## Table of ionisation energy, band gap and electron affinity for films that contain gallium

The table below lists the ionisation energy, band gap and electron affinity of 8 films that contain gallium, all calculated with RPBE+D3 in GPAW. For every crystal, the structure entering these calculations had first been relaxed with PBE.

```
crystal,crystal structure,film,ionisation energy (eV),band gap (eV),electron affinity (eV)
AlGa3O6(100),–,"12 Å, Al at the surface",6.61,2.45,4.2
Ga3InO6(100),–,"12 Å, In at the surface",6.58,2.10,4.5
Ga2O3(100),–,"12 Å, Ga at the surface",6.87,2.08,4.8
AlGaInP3(11-20),P3m1,8.0 Å,5.43,1.49,3.9
Al2GaAs2P(010),Imm2,12.0 Å,5.21,1.17,4.0
Ga5Sb2As2P(100),Imm2,8.3 Å,4.79,1.04,3.7
Al2GaAsP2(010),Imm2,5.9 Å,5.24,0.41,4.8
GaInAsN(11-20),P3m1,5.6 Å,4.61,0.28,4.3
```

With 6.87 eV, Ga2O3(100) shows the highest ionisation energy in the table, while the lowest ionisation energy, 4.61 eV, belongs to GaInAsN(11-20). Moving to entries with a higher ionisation energy, one usually finds that the band gap is larger as well. One deviation concerns Ga2O3(100) and AlGa3O6(100), where the ionisation energy is higher for Ga2O3(100) (6.87 eV, compared with 6.61 eV for AlGa3O6(100)) but the band gap of Ga2O3(100) (2.08 eV) is smaller than that of AlGa3O6(100) (2.45 eV).